For 11 crystals that contain tellurium, we calculated the density and volume per atom. The calculations used PET-MAD-S 1.6+D3(BJ) and were carried out in UPET 0.3.1. The mean atomic mass comes from the formula alone, not from the calculations.

| crystal | structure | density (g/cm³) | volume per atom (Å³) | mean atomic mass (u) |
|---|---|---|---|---|
| Cs2TeCl6 | Fm-3m | 3.573 | 31.297 | 67.3 |
| SbAsTeSe2 | P2/m | 6.024 | 26.583 | 96.4 |
| GeSnTeS3 | P1 | 4.124 | 27.857 | 69.2 |
| Cd2TeSe | F-43m | 5.699 | 31.426 | 107.8 |
| Na2TeBr6 | Fm-3m | 3.776 | 31.907 | 72.6 |
| MgTe | zinc blende | 3.813 | 33.075 | 76.0 |
| Bi2Te2Se | R3m | 7.639 | 32.701 | 150.4 |
| CdHgTeSe | Pmm2 | 6.808 | 31.683 | 129.9 |
| Al4Te2SeS | P3 | 3.612 | 27.247 | 59.3 |
| Zn6Te4SeS | C222 | 5.514 | 25.440 | 84.5 |
| Bi4TeSe5 | R3m | 7.586 | 29.733 | 135.8 |

The density is highest for Bi2Te2Se (7.639 g/cm³) and lowest for Cs2TeCl6 (3.573 g/cm³). As a rule, the mean atomic mass is higher where the density is higher. Compare SbAsTeSe2 with Cd2TeSe. The density is 6.024 g/cm³ for SbAsTeSe2 and 5.699 g/cm³ for Cd2TeSe. The mean atomic mass is 96.4 u for SbAsTeSe2 and 107.8 u for Cd2TeSe. So SbAsTeSe2 has the higher density but the lower mean atomic mass. Why is Cd2TeSe less dense than SbAsTeSe2 despite its heavier atoms? The answer lies in volume. An atom of Cd2TeSe takes up 31.426 Å³ on average. An atom of SbAsTeSe2 takes up 26.583 Å³, and that difference outweighs the mass. Crystals that contain selenium number 7 here. They have a mean density of 6.126 g/cm³, while the others have one of 3.821 g/cm³.